### Comparison of elemental crystals by c-axis thermal expansion coefficient at 300 K, heat capacity at 300 K and minimum optical phonon frequency

We calculated the c-axis thermal expansion coefficient at 300 K, heat capacity at 300 K and minimum optical phonon frequency for 9 elemental crystals using PBEsol in Quantum ESPRESSO, and the results are gathered in the table.

| crystal | c-axis thermal expansion coefficient at 300 K (×10⁻⁶/K) | isobaric heat capacity at 300 K (J/(K·mol of atoms)) | min. optical phonon at Γ (cm⁻¹) |
|---|---|---|---|
| Sr (hcp) | 24 | 26.15 | 40.89 |
| Ag (P6_3/mmc) | 21 | 25.34 | 50.65 |
| La (P6_3/mmc) | 19 | 25.84 | 32.26 |
| Ba (hcp) | 18 | 26.20 | 25.95 |
| Ir (hcp) | 7 | 25.14 | 126.46 |
| Tc (hcp) | 6 | 24.64 | 58.76 |
| Ti (P6/mmm) | 4 | 24.16 | 138.56 |
| Si (P6_3/mmc) | 2 | 20.00 | 94.28 |
| Zr (P6/mmm) | 0 | 24.94 | 66.64 |

The heat capacity at 300 K mostly runs against the minimum optical phonon frequency. Crystals whose minimum optical phonon frequency is higher generally show a lower heat capacity at 300 K. A case that breaks the pattern is Ir. Its minimum optical phonon frequency of 126.46 cm⁻¹ is higher than the 58.76 cm⁻¹ of Tc, and yet its heat capacity at 300 K, at 25.14 J/(K·mol of atoms), is higher than the 24.64 J/(K·mol of atoms) of Tc. At 138.56 cm⁻¹, Ti tops the table in minimum optical phonon frequency, while Ba sits at the bottom with 25.95 cm⁻¹.